Elastic constant C12, transverse speed of sound and formation energy for crystals of space group P3m1

The table below lists the elastic constant C12, transverse speed of sound and formation energy of 20 crystals of space group P3m1, calculated with PET-OMAD-S in UPET 0.3.1.

| crystal | C12 (GPa) | transverse speed of sound (km/s) | formation energy (eV/atom) |
|---|---|---|---|
| TaNbWC3 | 199.7 | 3.25 | -0.38 |
| HfTaVN3 | 187.2 | 3.06 | -1.38 |
| TaNbC2 | 175.8 | 3.58 | -0.66 |
| Ti2VCN2 | 157.3 | 5.43 | -1.45 |
| HfTa2CN2 | 151.9 | 3.07 | -1.20 |
| GaIn4As3N8 | 144.4 | 2.03 | 0.28 |
| AlGa3In2N6 | 110.0 | 3.55 | -0.48 |
| Ga6AsPN4 | 83.6 | 3.25 | -0.29 |
| CuAsS2 | 69.4 | 2.39 | -0.17 |
| Ga2BP3 | 58.2 | 3.82 | -0.20 |
| Ga3InAsP3 | 50.4 | 2.84 | -0.30 |
| Zn3Hg3TeS5 | 48.4 | 1.77 | -0.41 |
| BeCd3TeSe3 | 40.4 | 1.79 | -0.51 |
| Cd6Te3Se2S | 37.4 | 1.58 | -0.45 |
| MgZn2TeSe2 | 37.3 | 2.00 | -0.73 |
| Ga3InSb3As | 33.5 | 2.03 | -0.11 |
| MgCd2Te2Se | 32.1 | 1.60 | -0.60 |
| AlIn5Sb4As2 | 31.0 | 1.96 | -0.10 |
| AlIn2Sb3 | 29.1 | 2.12 | -0.08 |
| Ga3In2AuBi6 | 28.7 | 1.14 | 0.12 |

Among these crystals, the highest transverse speed of sound belongs to Ti2VCN2, at 5.43 km/s, and the lowest to Ga3In2AuBi6, at 1.14 km/s. Crystals with a higher elastic constant C12 mostly have a higher transverse speed of sound as well. Compared with Ga2BP3, HfTaVN3 has the higher elastic constant C12 (187.2 GPa against 58.2 GPa), but its transverse speed of sound, 3.06 km/s, is lower than the 3.82 km/s of Ga2BP3. A mean transverse speed of sound of 3.83 km/s holds for the 4 crystals that contain carbon, against 2.31 km/s for all others. Not all of these crystals need to be makeable, and calculations of this kind do not settle the question. Some exist only on paper.